## Results for point defects in crystals that contain molybdenum: outward shift of the neighbours, maximum shift of a host atom and defect formation energy

Below are the outward shift of the neighbours, maximum shift of a host atom and defect formation energy of 10 point defects in crystals that contain molybdenum. All values were calculated with LDA in SIESTA.

| crystal | crystal structure | defect | mean outward shift of neighbours (Å) | max. shift of a host atom (Å) | defect formation energy (eV) |
|---|---|---|---|---|---|
| TiMoS4 | P-6m2 | Ti vacancy, cell of 23 atoms | -0.018 | 1.0 | 4.7 |
| WMoO4 | P-6m2 | O vacancy (next to 3 W), cell of 23 atoms | -0.012 | 0.0 | 5.4 |
| WMoSe2S2 | P-6m2 | Mo vacancy, cell of 23 atoms | 0.018 | 0.0 | 7.0 |
| VMoS4 | P-6m2 | V vacancy, cell of 23 atoms | 0.066 | 0.1 | 5.4 |
| MoTe2 | P6_3/mmc | Te vacancy, cell of 23 atoms | -0.090 | 0.1 | 2.8 |
| Mo2SeS3 | P3m1 | S vacancy (site 2 of 3), cell of 23 atoms | -0.022 | 0.0 | 3.7 |
| WMoSe4 | P-6m2 | Se-on-W antisite, cell of 24 atoms | 0.094 | 0.2 | 4.9 |
| Mo4TeSeS6 | Cm | Mo vacancy (site 4 of 4), cell of 23 atoms | -0.053 | 0.6 | 4.9 |
| MoSe2 | P6_3/mmc | Se vacancy, cell of 23 atoms | -0.051 | 0.1 | 2.2 |
| Mo2TeSeS2 | P3m1 | Te-on-Mo antisite (next to 6 S), cell of 24 atoms | 0.157 | 0.2 | 5.5 |

Of all entries, the defect formation energy was highest for the Mo vacancy in WMoSe2S2 (7.0 eV) and lowest for the Se vacancy in MoSe2 (2.2 eV). A higher defect formation energy tended to go with a larger outward shift of the neighbours.

A counterexample was the O vacancy in WMoO4 compared with the Se-on-W antisite in WMoSe4. Its defect formation energy of 5.4 eV exceeded the 4.9 eV of the Se-on-W antisite in WMoSe4, but its outward shift of the neighbours of -0.012 Å was smaller than the 0.094 Å of the Se-on-W antisite in WMoSe4. A further exception appeared when the Mo vacancy in Mo4TeSeS6 was compared with the S vacancy in Mo2SeS3. Despite the higher defect formation energy of the Mo vacancy in Mo4TeSeS6 (4.9 eV, against 3.7 eV for the S vacancy in Mo2SeS3), the outward shift of the neighbours of the Mo vacancy in Mo4TeSeS6 came out smaller: -0.053 Å for the Mo vacancy in Mo4TeSeS6 and -0.022 Å for the S vacancy in Mo2SeS3. Although the O vacancy in WMoO4 and the Te-on-Mo antisite in Mo2TeSeS2 were nearly equal in defect formation energy (5.4 eV, 5.5 eV), the outward shift of the neighbours was -0.012 Å for the O vacancy in WMoO4 and 0.157 Å for the Te-on-Mo antisite in Mo2TeSeS2.

Energies were computed for neutral defects, with the pure elements as the reference for exchanged atoms.